Here I collect 9 crystals that contain phosphorus together with their Fermi velocity and density of states near the Fermi level. All values come from my own rVV10 calculations in VASP 6.6.1.

| crystal | structure | mean Fermi velocity (×10⁵ m/s) | DOS within 0.2 eV of the Fermi level (states/eV per atom) |
|---|---|---|---|
| HfVP2 | Imm2 | 2.052 | 0.747 |
| LuSnPBr | R3m | 2.406 | 0.604 |
| VCrP2 | Imm2 | 2.733 | 0.636 |
| MnFePBr | Pmm2 | 2.750 | 0.655 |
| YSnPBr | R3m | 2.962 | 0.713 |
| VMoP2 | Imm2 | 3.473 | 0.561 |
| InSnPBr | R3m | 4.933 | 0.459 |
| InAgPCl | P-6m2 | 5.242 | 0.528 |
| WP | WC type | 6.326 | 0.418 |

I find the highest density of states near the Fermi level for HfVP2, at 0.747 states/eV per atom, and the lowest for WP, at 0.418 states/eV per atom. Where the density of states near the Fermi level is higher, the Fermi velocity is mostly lower. Compare YSnPBr and LuSnPBr. The density of states near the Fermi level is 0.713 states/eV per atom for YSnPBr and 0.604 states/eV per atom for LuSnPBr, the Fermi velocity 2.962 ×10⁵ m/s and 2.406 ×10⁵ m/s. Here the crystal with the higher density of states near the Fermi level has the higher Fermi velocity, contrary to the trend.